For 10 crystals of space group P3m1, mean nearest-neighbour distance and density were calculated with PET-OMAD-S using UPET. The results are given below. Mean atomic masses are derived from the formulas, not from the calculations.

| crystal | mean nearest-neighbour distance (Å) | density (g/cm³) | mean atomic mass (u) |
|---|---|---|---|
| Al2InB3N6 | 1.67 | 4.5 | 23.77 |
| TaSi3C4 | 1.93 | 5.8 | 39.16 |
| Al3Sb2N | 2.28 | 4.3 | 56.41 |
| MgZn3S4 | 2.33 | 3.6 | 43.59 |
| SiGe7 | 2.43 | 5.0 | 67.06 |
| AlGa7As8 | 2.45 | 5.1 | 69.65 |
| GaIn3As4 | 2.57 | 5.5 | 89.23 |
| Zn5CdTe6 | 2.65 | 5.7 | 100.41 |
| HgSiBi2 | 2.74 | 7.9 | 161.66 |
| AlW | 2.75 | 11.3 | 105.41 |

The density ranges from 3.6 g/cm³ for MgZn3S4 to 11.3 g/cm³ for AlW. Mean nearest-neighbour distance and density tend to move together here. Crystals with a larger mean nearest-neighbour distance mostly show a higher density. The tendency does not hold for SiGe7 compared with TaSi3C4. With mean nearest-neighbour distance values of 2.43 Å and 1.93 Å, their densities are 5.0 g/cm³ and 5.8 g/cm³, so the density of SiGe7 is lower. HgSiBi2 and AlW have nearly the same mean nearest-neighbour distance (2.74 Å and 2.75 Å) but clearly different densities (7.9 g/cm³ and 11.3 g/cm³).